# A table of crystals of space group R3m with their minimum direct gaps

The table covers 16 crystals of space group R3m. Its columns give the minimum direct gaps, computed with r2SCAN+rVV10 in VASP. The calculations used structures already relaxed with a different method, rev-vdW-DF2. Bear in mind that the mean atomic mass is not a computed value. The formula fixes it.

| crystal | mean atomic mass (u) | minimum direct gap (eV) |
|---|---|---|
| GaB3P2N2 | 24.01 | 1.203 |
| BiSb3Te4Se2 | 124.26 | 0.253 |
| AgBiNCl | 91.58 | 1.609 |
| Ge4SnTe4S | 95.17 | 0.672 |
| ZnSnTeSe | 97.67 | 0.488 |
| SnBiSbS4 | 82.53 | 0.648 |
| YbGeAsCl | 89.01 | 1.325 |
| LuTlPI | 134.31 | 2.620 |
| Ge2Sb2Te4S | 103.47 | 0.534 |
| ScGeSbTe4 | 107.11 | 0.362 |
| B2SeC | 28.15 | 3.293 |
| CuBiHN | 71.89 | 0.469 |
| GeSb2Te2S2 | 90.78 | 0.600 |
| Bi2SO2 | 96.40 | 1.760 |
| SnPbI2Br2 | 123.25 | 2.391 |
| InSbTe2Se | 114.15 | 0.288 |

These crystals show no clear relation between mean atomic mass and minimum direct gap.

Not all of these crystals are known to be makeable. Some exist only on paper, and these calculations do not settle the matter.